The table lists the band gaps of 7 crystals that contain oxygen, calculated with PBE in Quantum ESPRESSO. Mean atomic masses are taken from the formulas, while all other values are calculated.

<table>
<tr><th>crystal</th><th>band gap (eV)</th><th>mean atomic mass (u)</th></tr>
<tr><td>Mg4HfSiO8 (C2/m)</td><td>3.314</td><td>30.8</td></tr>
<tr><td>NaScHf2O6 (I-42m)</td><td>3.159</td><td>52.1</td></tr>
<tr><td>TiSnO4 (Cmmm)</td><td>1.642</td><td>38.4</td></tr>
<tr><td>K2SeO (P-6m2)</td><td>0.414</td><td>43.3</td></tr>
<tr><td>Fe2SeI2O (P4mm)</td><td>0.000</td><td>76.7</td></tr>
<tr><td>Ba2Au3Sb3O8 (R32)</td><td>0.000</td><td>84.9</td></tr>
<tr><td>MgCdSn4O6 (P3m1)</td><td>0.000</td><td>59.0</td></tr>
</table>

Most crystals with a higher mean atomic mass show a smaller band gap, although the pattern is not strict. The tendency does not hold for NaScHf2O6 and TiSnO4. With 52.1 u against 38.4 u, NaScHf2O6 leads in mean atomic mass, while its band gap of 3.159 eV is larger than the 1.642 eV of TiSnO4.